**Band gap and effective electron mass across crystals of space group Pm-3m**

Here you will find 7 crystals of space group Pm-3m, each with its band gap and effective electron mass as calculated in Elk at the PBE level. All calculations start from structures that had already been relaxed with PBEsol.

| crystal | band gap (eV) | electron mass (mₑ) |
|---|---|---|
| Na3LiH4 | 3.586 | 0.643 |
| Ca3PH3 | 2.361 | 0.689 |
| Sr3PCl3 | 1.567 | 0.428 |
| Ca3PF3 | 2.251 | 0.643 |
| NaLi3I4 | 4.173 | 0.300 |
| Ca3PCl3 | 1.742 | 0.436 |
| Sr3SbCl3 | 1.592 | 0.419 |

Knowing the effective electron mass of a crystal in this table tells you little about its band gap. Looking at the effective electron mass, NaLi3I4 is at the low end of the table with 0.300 mₑ and Ca3PH3 at the high end with 0.689 mₑ.